**Minimum direct gap and effective electron mass for a set of crystals that contain sulfur**

Listed below are the calculated minimum direct gap and effective electron mass of 7 crystals that contain sulfur. The calculations were done with PBEsol+D3(BJ) in SIESTA. All structures were taken from an earlier relaxation with PBEsol. No calculation is needed for the mean atomic mass, which follows from the formula.

| crystal | minimum direct gap (eV) | electron mass (mₑ) | mean atomic mass (u) |
|---|---|---|---|
| ZnS (P6_3mc) | 2.424 | 0.2 | 48.7 |
| Cs6ZnSnS6 (Cm) | 1.977 | 0.4 | 83.9 |
| ZnSiCS (R3m) | 1.962 | 0.3 | 34.4 |
| La4S3O3 (P2/m) | 1.170 | 0.7 | 70.0 |
| Zn4HgS5 (R3m) | 1.050 | 0.1 | 62.2 |
| Cd4HgS5 (P3m1) | 0.729 | 0.1 | 81.1 |
| KCuS2 (Cmcm) | 0.718 | 0.6 | 41.7 |

At the two ends of the range in minimum direct gap are ZnS, with 2.424 eV, and KCuS2, with 0.718 eV. In this table, the minimum direct gap and the mean atomic mass show no clear relation to each other.